### Calculation of electron affinity, ionisation energy, surface energy and band gap for films that contain selenium

The electron affinity, ionisation energy, surface energy and band gap of 9 films that contain selenium have been calculated with r2SCAN, using GPAW. The results are collected in the following table.

| crystal | crystal structure | film | electron affinity (eV) | ionisation energy (eV) | surface energy (J/m²) | band gap (eV) |
|---|---|---|---|---|---|---|
| Na4SeS(101) | P4/mmm | 15.3 Å | 1.38 | 4.2 | 0.3 | 2.8 |
| Sn3TeSeS(11-20) | P3m1 | 8.5 Å | 3.69 | 4.7 | 0.1 | 1.0 |
| SnPbTeSe(11-20) | R3m | 4.4 Å | 3.45 | 4.8 | 0.2 | 1.4 |
| Ge2TeSe(010) | Cm | 10.1 Å | 4.12 | 5.1 | 0.3 | 0.9 |
| CuGeAsSe(11-20) | R3m | 3.9 Å | 4.26 | 5.3 | 0.4 | 1.1 |
| ZnPbSeS(10-10) | P6_3mc | 6.8 Å | 3.31 | 5.6 | 0.1 | 2.3 |
| ZnCdTeSe(11-20) | R3m | 4.3 Å | 3.33 | 5.8 | 0.3 | 2.5 |
| MgCd2Te2Se(010) | Cm | 4.5 Å | 3.27 | 6.0 | 0.3 | 2.7 |
| Zn3Se2S(100) | Cmc2_1 | 11.7 Å | 3.53 | 6.2 | 0.4 | 2.6 |

The largest band gap in the table is found for Na4SeS(101) (2.8 eV), the smallest for Ge2TeSe(010) (0.9 eV). Crystals with a larger electron affinity tend to have a smaller band gap.

This tendency is not followed by Zn3Se2S(100) and ZnPbSeS(10-10). Although Zn3Se2S(100) has the larger electron affinity (3.53 eV, compared with 3.31 eV for ZnPbSeS(10-10)), its band gap of 2.6 eV is larger than the 2.3 eV of ZnPbSeS(10-10). The 3 crystals that contain zinc have a mean band gap of 2.5 eV. For the others, the mean is 1.6 eV.